This table covers band gap, ionisation energy and electron affinity for 8 films with (110) faces that contain selenium. The numbers come from calculations. They were run in GPAW 26.7.0 with LDA. The crystal structures were relaxed beforehand with PBEsol.

| crystal | crystal structure | film | band gap (eV) | ionisation energy (eV) | electron affinity (eV) |
|---|---|---|---|---|---|
| CdSe(110) | zinc blende | 8.6 Å | 1.232 | 5.897 | 4.7 |
| GaAgSe2(110) | I-42d | 8.4 Å | 1.323 | 5.866 | 4.5 |
| Zn2SeO(110) | – | 8 Å, O at the surface | 0.461 | 5.776 | 5.3 |
| Hg3SeS2(110) | – | 12 Å, Se at the surface | 0.282 | 5.478 | 5.2 |
| Hg5Te3Se2(110) | – | 12 Å, Se at the surface | 0.220 | 5.276 | 5.1 |
| Zn2TeSe(110) | – | 8 Å, Te at the surface | 1.623 | 5.217 | 3.6 |
| GaCuSe2(110) | I-42d | 7.9 Å | 1.061 | 5.174 | 4.1 |
| Pb2SeS(110) | P4/mmm | 6.0 Å | 1.256 | 4.582 | 3.3 |

Among these crystals, Zn2SeO(110) has the largest electron affinity. Pb2SeS(110) has the smallest one. The electron affinity and the band gap tend to move in opposite directions. A larger electron affinity usually comes with a smaller band gap. An exception is Zn2SeO(110) compared with Hg5Te3Se2(110). Its electron affinity is larger: 5.3 eV versus 5.1 eV. Its band gap is larger: 0.461 eV versus 0.220 eV.